Effective electron mass, elastic constant C44 and basal-plane lattice thermal conductivity at 300 K of crystals of space group P3m1

For 7 crystals of space group P3m1, the table gives effective electron mass, elastic constant C44 and basal-plane lattice thermal conductivity at 300 K as calculated with r2SCAN in the unnamed plane-wave code.

| crystal | electron mass (mₑ) | C44 (GPa) | basal-plane lattice thermal conductivity at 300 K (W/(m K)) |
|---|---|---|---|
| Ga5InAs6 | 0.04 | 34.55 | 24.2 |
| Al3GaIn2Sb6 | 0.06 | 22.81 | 17.9 |
| Al2GaSbAs2 | 0.08 | 35.05 | 32.5 |
| AlGaIn4N6 | 0.08 | 56.00 | 60.8 |
| ZnCd3Te2Se2 | 0.10 | 12.67 | 5.3 |
| AlIn2AsP2 | 0.10 | 32.24 | 38.5 |
| Zn3TeS2 | 0.17 | 26.19 | 11.2 |

With 56.00 GPa, AlGaIn4N6 has the highest elastic constant C44 in the table, while ZnCd3Te2Se2 has the lowest, 12.67 GPa. The basal-plane lattice thermal conductivity at 300 K and the elastic constant C44 tend to rise together: a crystal whose basal-plane lattice thermal conductivity at 300 K is higher usually has a higher elastic constant C44. Against the trend, the elastic constant C44 of Al3GaIn2Sb6 (22.81 GPa) is lower than that of Zn3TeS2 (26.19 GPa), even though the basal-plane lattice thermal conductivity at 300 K of Al3GaIn2Sb6 is higher, 17.9 W/(m K) against 11.2 W/(m K). For the 4 crystals that contain gallium, the mean elastic constant C44 comes to 37.10 GPa. The other crystals give a mean of 23.70 GPa.